Consider the 19 point defects in crystals that contain nitrogen in the table below, whose distance to the site's neighbours and substitution energy have been obtained from PET-OMat-S calculations run in UPET.

```
crystal	crystal structure	defect	mean distance to neighbours (Å)	substitution energy (eV)
Sc4InN5	C2/m	Se-doped, cell of 30 atoms	2.547	2.56
Hf3N4	Fd-3m	Bi-doped, cell of 28 atoms	2.245	6.06
Ge2SiN4	Pm	Sb-doped, cell of 28 atoms	1.957	3.40
SiGeSnN4	Imma	Al-doped, cell of 28 atoms	2.018	-1.54
AlN	rock salt	B-doped, cell of 32 atoms	1.931	3.02
WMoN2	Pmc2_1	Ti-doped, cell of 32 atoms	2.196	-2.20
Zr2HfN3	P-3m1	Ta-doped, cell of 24 atoms	2.252	1.79
In3TlN4	P3m1	Hg-doped, cell of 32 atoms	2.313	3.02
K2PH4N	Pm	Rb-doped, cell of 32 atoms	3.398	0.04
SiGe5N8	I-4	Bi-doped, cell of 28 atoms	2.166	4.41
YSc2In2N5	R-3m	Al-doped, cell of 30 atoms	2.193	-2.15
TaMoN2	P-6m2	Ti-doped, cell of 36 atoms	2.212	-1.42
Al7GaN8	Cmmm	Cd-doped, cell of 32 atoms	2.229	6.29
Zr3CN	R-3	Sc-doped, cell of 30 atoms	2.317	0.33
ScAl3N4	Pmm2	Pb-doped, cell of 32 atoms	2.187	5.25
InN	wurtzite	Fe-doped, cell of 36 atoms	2.026	1.22
Zr2Hf2CN3	R-3m	Sn-doped, cell of 32 atoms	2.436	6.06
GeSn2N4	Pm	S-doped, cell of 28 atoms	2.452	0.67
HfGe5N8	I-4	Al-doped, cell of 28 atoms	1.923	-1.86
```

Of all the crystals in the table, Rb-doped K2PH4N has the largest distance to the site's neighbours, 3.398 Å, and Al-doped HfGe5N8 the smallest, 1.923 Å. The substitution energy does not follow the distance to the site's neighbours in any obvious way here. Although the distance to the site's neighbours of Ti-doped WMoN2 (2.196 Å) is close to that of Pb-doped ScAl3N4 (2.187 Å), the two crystals differ clearly in substitution energy, with -2.20 eV and 5.25 eV. We treat the defects as neutral and take their energies for atoms exchanged with the pure elements.